Results on electron affinity, ionisation energy and band gap for films that contain tellurium

The table below lists the electron affinity, ionisation energy and band gap of 7 films that contain tellurium, as calculated with r2SCAN+D4 in VASP. The geometries were not relaxed in the present calculations. They had been relaxed earlier with PBE.

```
crystal             crystal structure                    film  electron affinity (eV)  ionisation energy (eV)  band gap (eV)
MgTe(10-10)                  wurtzite                  16.0 Å                   3.130                     6.1            3.0
MgCd2Te3(11-20)                  P3m1                   9.3 Å                   3.647                     5.8            2.1
Cd2HgTe3(100)                   I-4m2                   4.7 Å                   3.783                     5.5            1.7
Li2Ga2TeSe3(11-20)                  –  8 Å, Te at the surface                   4.349                     5.9            1.6
Zn4HgTeSe4(100)                  Imm2                   8.4 Å                   4.199                     5.7            1.5
Cd3Te2Se(010)                    Imm2                  20.6 Å                   4.335                     5.6            1.3
Ag2Te(010)                     P2_1/c                   6.8 Å                   4.036                     5.0            1.0
```

- A higher ionisation energy is, for the most part, accompanied by a larger band gap.
- The comparison of Zn4HgTeSe4(100) with Cd2HgTe3(100) runs against this tendency. Although the ionisation energy of Zn4HgTeSe4(100) is higher, at 5.7 eV compared with 5.5 eV, its band gap of 1.5 eV is smaller than the 1.7 eV of Cd2HgTe3(100).
- The ionisation energy ranges from 5.0 eV for Ag2Te(010) to 6.1 eV for MgTe(10-10).